**Table of maximum atomic spin moment and gap between filled and empty levels for point defects in crystals that contain tantalum**

The table lists maximum atomic spin moment and gap between filled and empty levels for 7 point defects in crystals that contain tantalum, calculated at the LDA level with SIESTA 5.4.2. All crystal structures are those relaxed with PBEsol before the present runs.

| crystal | crystal structure | defect | max. spin moment of an atom (μB) | gap between filled and empty levels (eV) |
|---|---|---|---|---|
| TaNbO5 | Pmc2_1 | N-doped, cell of 28 atoms | 0.62 | 0.507 |
| Ta3NbO10 | Amm2 | As-doped, cell of 28 atoms | 0.65 | 0.474 |
| TaAlO4 | C2/m | Cl-doped, cell of 36 atoms | 0.35 | 0.237 |
| LiTaO3 | Cmcm | F-doped, cell of 30 atoms | 0.29 | 0.138 |
| BaTaAlPbO6 | F-43m | N-doped, cell of 30 atoms | 0.69 | 0.000 |
| Na2TaNbO6 | R-3 | Na-on-Nb antisite, cell of 40 atoms | 0.40 | 0.000 |
| TaNbN2 | P-6m2 | Bi-doped, cell of 48 atoms | 0.00 | 0.000 |

In this set, maximum atomic spin moments and gaps between filled and empty levels vary without any clear connection.